**Density of states near the Fermi level and substitution energy of point defects in crystals that contain germanium**

The following 7 point defects in crystals that contain germanium were calculated with rev-vdW-DF2 in VASP, and the table reports their density of states near the Fermi level and substitution energy.

```
crystal     crystal structure                      defect  DOS within 0.4 eV of the Fermi level (states/eV per atom)  substitution energy (eV)
GeSnSe4                  P2/m  Sb-doped, cell of 24 atoms                                                      0.332                       0.1
Si2Ge5Sn                 P3m1  As-doped, cell of 32 atoms                                                      0.172                       0.1
GaGe2SbTe5               P3m1  Cd-doped, cell of 36 atoms                                                      0.338                       0.0
CdSiGe2Te5               P3m1  Al-doped, cell of 36 atoms                                                      0.478                      −0.7
GeSe2               CdI2 type  In-doped, cell of 27 atoms                                                      0.388                      −0.2
AuGe2SbTe5               P3m1  Cd-doped, cell of 36 atoms                                                      0.495                      −0.4
GeSn2Se6                P-3m1  Bi-doped, cell of 36 atoms                                                      0.374                       0.9
```

Among the crystals listed, Bi-doped GeSn2Se6 has the highest substitution energy, at 0.9 eV, while Al-doped CdSiGe2Te5 has the lowest, at −0.7 eV. In general, the density of states near the Fermi level falls as the substitution energy rises, though not in every case. One departure concerns Bi-doped GeSn2Se6 and Sb-doped GeSnSe4. The substitution energy is 0.9 eV for Bi-doped GeSn2Se6 and 0.1 eV for Sb-doped GeSnSe4, while the density of states near the Fermi level is 0.374 states/eV per atom and 0.332 states/eV per atom respectively, so the density of states near the Fermi level of Bi-doped GeSn2Se6 is higher despite the higher substitution energy. A mean substitution energy of 0.4 eV is found for the 3 crystals that contain tin, against −0.3 eV for all other entries. Each defect is neutral, and its energy is stated for atoms exchanged with the pure elements.